Listed below are the calculated maximum zone-centre phonon frequency without LO shift and formation energy of 11 crystals of three elements. The calculations were done with rVV10 in the unnamed plane-wave code. The mean atomic mass is given for reference. It depends only on the formula and was not computed.

| crystal | structure | max. phonon at Γ, no LO shift (cm⁻¹) | formation energy (eV/atom) | mean atomic mass (u) |
|---|---|---|---|---|
| NbMoS4 | Cm | 377 | −1.06 | 52.8 |
| SrSnO2 | Cmc2_1 | 520 | −2.15 | 59.6 |
| CdSnBr4 | P4/nmm | 176 | −0.78 | 91.8 |
| Sn3TeSe5 | R3 | 209 | −0.26 | 97.6 |
| ZrTiS6 | Pm | 534 | −1.25 | 41.4 |
| W3MoO8 | P-6m2 | 697 | −2.02 | 64.6 |
| NbVS4 | P-6m2 | 391 | −1.06 | 45.3 |
| ZrSnS4 | P2/m | 310 | −1.04 | 56.4 |
| ZnPb3O4 | P4/mmm | 507 | −1.14 | 93.9 |
| TiMo3S8 | P-6m2 | 436 | −1.04 | 49.3 |
| SiSbTe3 | R-3 | 467 | −0.10 | 106.5 |

Looking down the table, one sees that the formation energy mostly runs opposite to the maximum zone-centre phonon frequency without LO shift: crystals with a higher maximum zone-centre phonon frequency without LO shift usually have a lower formation energy. SiSbTe3 is an exception to this trend: its maximum zone-centre phonon frequency without LO shift is higher than that of ZrSnS4 (467 cm⁻¹ against 310 cm⁻¹), yet its formation energy is higher (−0.10 eV/atom against −1.04 eV/atom). The mean formation energy is −1.77 eV/atom for the 3 crystals that contain oxygen and −0.82 eV/atom for all other entries. Among the crystals in the table, SiSbTe3 has the highest formation energy (−0.10 eV/atom) and SrSnO2 has the lowest formation energy (−2.15 eV/atom).